I calculated the effective hole mass and band gap of 11 crystals that contain oxygen with LAK in VASP, and the results are in the table below.

```
crystal     structure  hole mass (mₑ)  band gap (eV)
ScNbPb2O6        Amm2             0.7            3.2
LaTiNO2          Pmma             0.5            1.3
Bi2SeO2        I4/mmm             0.6            0.9
Ca2ZrPbO6       Fm-3m             1.4            3.2
HfSiGeSnO8       Imm2             1.7            3.3
HfSi2GeO8       I-4m2             1.9            2.3
ZrGe2SnO6      P4/mmm             1.6            1.7
Ge2O3          P2_1/c             1.7            2.3
SiGeSn2O8        C2/m             1.4            2.4
Zr2SiGeO8        C2/m             1.8            2.0
LuYO3            P3m1             1.0            4.8
```

The band gap does not follow the effective hole mass in any obvious pattern here.